Calculated values of the change in volume per atom, gap between filled and empty levels and maximum atomic spin moment for 9 point defects in crystals that contain chlorine are summarized below. The calculations used rev-vdW-DF2 as implemented in VASP.

| crystal | crystal structure | defect | change in volume (%) | gap between filled and empty levels (eV) | max. spin moment of an atom (μB) |
|---|---|---|---|---|---|
| CrCl3 | R-3 | Cd-doped, cell of 32 atoms | 2.6 | 0.00 | 2.8 |
| Ag2ReCl6 | R-3 | 12.5% Cd | 0.0 | 0.00 | 2.1 |
| NiCl2 | R-3m | 12.5% Se, −2% biaxial strain in the (0001) plane | 0.1 | 0.00 | 1.4 |
| NbCl3O | P-42_1m | 25% N | 0.1 | 0.00 | 0.6 |
| MgZnCl4 | P-4m2 | 12.5% Se | 2.5 | 0.66 | 0.5 |
| SnCl2 | Pnma | In-doped, cell of 24 atoms | -0.6 | 0.18 | 0.4 |
| ReNCl4 | I4 | W-doped, cell of 24 atoms | -0.1 | 0.00 | 0.2 |
| SbI3Cl8 | P-1 | 16.7% Se | 0.7 | 0.04 | 0.2 |
| AlClO | Pmmn | F-doped, cell of 24 atoms | 3.0 | 0.72 | 0.1 |

The maximum atomic spin moment ranges from 0.1 μB for F-doped AlClO to 2.8 μB for Cd-doped CrCl3. The maximum atomic spin moment and the gap between filled and empty levels broadly move in opposite directions: a larger maximum atomic spin moment usually goes with a smaller gap between filled and empty levels. An example that departs from the trend is MgZnCl4 with 12.5% Se. Its maximum atomic spin moment of 0.5 μB lies above the 0.2 μB of W-doped ReNCl4, yet its gap between filled and empty levels is larger: 0.66 eV against 0.00 eV.